### Crystals with the zinc-blende structure: band gaps

HSE06+D3(BJ) calculations performed in VASP provide the band gaps of the 10 crystals with the zinc-blende structure collected here. The crystal structures used here had previously been relaxed with PBEsol. The mean atomic mass listed in the table is obtained from the formula and does not depend on the calculations.

| crystal | band gap (eV) | mean atomic mass (u) |
|---|---|---|
| InN | 0.5 | 64.4 |
| SiSn | 1.1 | 73.4 |
| InP | 1.5 | 72.9 |
| AlSb | 1.8 | 74.4 |
| GaP | 2.3 | 50.3 |
| AlP | 2.3 | 29.0 |
| GaN | 3.0 | 41.9 |
| BeSe | 3.5 | 44.0 |
| MgSe | 3.7 | 51.6 |
| BN | 5.8 | 12.4 |

The largest band gap in the table belongs to BN (5.8 eV), the smallest band gap to InN (0.5 eV). Band gap and mean atomic mass are negatively correlated in this set: crystals whose band gap is larger mostly have a lower mean atomic mass. This does not apply to every pair. MgSe has a larger band gap than AlP (3.7 eV and 2.3 eV) and nevertheless a higher mean atomic mass (51.6 u and 29.0 u).